### Formation energy and band gap calculated for crystals that contain lithium

Using CP2K with PBE, we computed the formation energy and band gap of 19 crystals that contain lithium, and the table reports the results. The mean atomic mass needs no calculation, since it follows from the chemical formula alone.

\begin{tabular}{lrrr}
\hline
crystal & formation energy (eV/atom) & mean atomic mass (u) & band gap (eV) \\
\hline
SrLi2Ta2Te7 (I4/mmm) & -0.456 & 113.0 & 0.00 \\
LiBiSe2 (P4mm) & -0.662 & 93.5 & 0.15 \\
Li3NbTe4 (P-43m) & -0.753 & 78.0 & 1.41 \\
Li2Bi (cubic Laves) & -0.202 & 74.3 & 0.00 \\
LiPd2BiO4 (P4/nmm) & -1.013 & 61.6 & 0.27 \\
LiTa2AgO6 (R32) & -2.408 & 57.3 & 2.02 \\
CsLiWO4 (I-4) & -2.345 & 55.4 & 4.71 \\
Rb5LiS6 (Amm2) & -0.855 & 52.2 & 1.37 \\
Li2CdSi2Sn (R3m) & -0.050 & 50.2 & 0.00 \\
Li3Ta2NbO9 (P-3m1) & -2.583 & 41.3 & 1.92 \\
Na3LiTa2Nb2O12 (Cm) & -2.486 & 40.8 & 3.68 \\
Li4Ta3NbGe4O20 (Pm) & -2.285 & 39.8 & 3.50 \\
Li2TaNbO6 (R-3) & -2.653 & 38.4 & 2.78 \\
LiNbSO (Imm2) & -1.577 & 37.0 & 0.00 \\
LiZr2AsO6 (P4/mmm) & -2.079 & 36.0 & 0.43 \\
Li4ZrPbO6 (C2) & -2.073 & 35.2 & 2.28 \\
Li2Pd3SN8 (R-3m) & 0.830 & 34.1 & 0.00 \\
Li3ScMo2As2O14 (P-1) & -1.920 & 28.7 & 2.81 \\
Li2TiAl (Heusler) & 0.072 & 22.2 & 0.00 \\
\hline
\end{tabular}

The band gap and the formation energy broadly move in opposite directions: a larger band gap usually goes with a lower formation energy. CsLiWO4 runs against this trend. Its band gap is larger than that of Li2TaNbO6 (4.71 eV against 2.78 eV), yet its formation energy is higher (-2.345 eV/atom against -2.653 eV/atom). The values of the formation energy span a range between Li2TaNbO6, at -2.653 eV/atom, and Li2Pd3SN8, at 0.830 eV/atom. A mean formation energy of -2.129 eV/atom is found for the 11 crystals that contain oxygen, compared with -0.260 eV/atom for the rest.